Calculations with PET-MAD-S 1.6+D3(BJ) in UPET supplied the change in volume per atom and substitution energy for the 17 zinc-doped crystals listed here.

```
crystal      crystal structure                                                              defect  change in volume (%)  substitution energy (eV)
CsRbAgSbCl6              F-43m                                          Zn-doped, cell of 40 atoms                  −3.4                    −1.131
Cd2SeS                    P3m1                                          Zn-doped, cell of 32 atoms                  −1.5                    −0.274
InAs                      Pa-3                                          Zn-doped, cell of 32 atoms                  −1.7                     0.422
Al2GaP3                   P3m1                                          Zn-doped, cell of 24 atoms                   0.0                     0.804
GaCuSe2                  I-42d                                          Zn-doped, cell of 40 atoms                   0.6                    −0.485
Na2LiSbO4                P-6m2  Zn-doped, −1% biaxial strain in the (0001) plane, cell of 32 atoms                   1.0                    −0.662
CuAuO                     Cmme                                          Zn-doped, cell of 24 atoms                  −1.8                    −1.258
Al2Ga5As7                  R3m                                          Zn-doped, cell of 42 atoms                  −0.2                     0.563
Cd6SeS5                     Cm                                          Zn-doped, cell of 36 atoms                  −1.4                    −0.326
GaInSe2                     Pm                                          Zn-doped, cell of 32 atoms                  −0.2                     0.234
GaCuTe2                  I-42d                                          Zn-doped, cell of 32 atoms                  −0.4                    −0.070
Al5As2P3                 I-4m2                                          Zn-doped, cell of 50 atoms                  −0.1                     0.976
SbI3                       R-3                                          Zn-doped, cell of 32 atoms                  −1.6                    −0.469
InCuTe2                  I-42d                                          Zn-doped, cell of 32 atoms                   1.0                    −0.416
GaAl3As4                 P-43m                                          Zn-doped, cell of 32 atoms                  −0.2                     0.552
Ga4AsP3                   Amm2                                          Zn-doped, cell of 32 atoms                  −0.2                     0.564
GaIn4Sb3As2                 Cm                                          Zn-doped, cell of 30 atoms                  −1.8                     0.277
```

- The highest substitution energy in the table belongs to Zn-doped Al5As2P3 (0.976 eV), the lowest to Zn-doped CuAuO (−1.258 eV).
- Knowing the change in volume per atom of one of these crystals says little about its substitution energy.
- Averaged over the 4 crystals that contain aluminium, the substitution energy is 0.724 eV. For the remainder, the average is −0.276 eV.

All defects are taken to be neutral. Their energies are given for atoms exchanged with the pure elements.